We calculated the electron affinity, minimum direct gap and ionisation energy of 10 films that contain aluminium. The method was HSE06@PBE, and the program was GPAW. The results fill the table below. The atom positions and cell shapes come from an earlier relaxation with PBE.

| crystal | crystal structure | film | electron affinity (eV) | minimum direct gap (eV) | ionisation energy (eV) |
|---|---|---|---|---|---|
| AlH3(010) | Pnnm | 7.4 Å | 3.6 | 4.07 | 7.69 |
| AlN(0001) | P6_3/mmc | 6.3 Å | 1.9 | 4.91 | 6.31 |
| AlGa2P3(11-20) | P3m1 | 7.8 Å | 3.9 | 2.34 | 5.98 |
| AlGa4P5(100) | Imm2 | 5.8 Å | 4.8 | 1.42 | 5.93 |
| AlIn2AsP2(11-20) | P3m1 | 8.3 Å | 3.7 | 2.01 | 5.70 |
| AlInAsP(11-20) | R3m | 6.2 Å | 4.5 | 1.15 | 5.66 |
| Al2GaSb3(11-20) | P3m1 | 4.4 Å | 3.5 | 1.94 | 5.35 |
| AlGa5As6(010) | Cm | 12.2 Å | 3.8 | 1.63 | 5.35 |
| AlSb(10-10) | wurtzite | 11.4 Å | 3.6 | 1.69 | 5.15 |
| AlGaBiSb(11-20) | – | 9 Å, Bi at the surface | 3.6 | 1.19 | 4.65 |

In most cases, the crystal with the larger minimum direct gap also has the higher ionisation energy. Al2GaSb3(11-20) and AlGa4P5(100) go against the trend. The minimum direct gap is 1.94 eV for Al2GaSb3(11-20) and 1.42 eV for AlGa4P5(100). But the ionisation energy is 5.35 eV for Al2GaSb3(11-20) and 5.93 eV for AlGa4P5(100), so it is lower for Al2GaSb3(11-20).

AlSb(10-10) and AlInAsP(11-20) also go against the trend. AlSb(10-10) has the larger minimum direct gap, 1.69 eV against 1.15 eV. Yet its ionisation energy is lower, at 5.15 eV against 5.66 eV. The minimum direct gap ranges from 1.15 eV for AlInAsP(11-20) up to 4.91 eV for AlN(0001).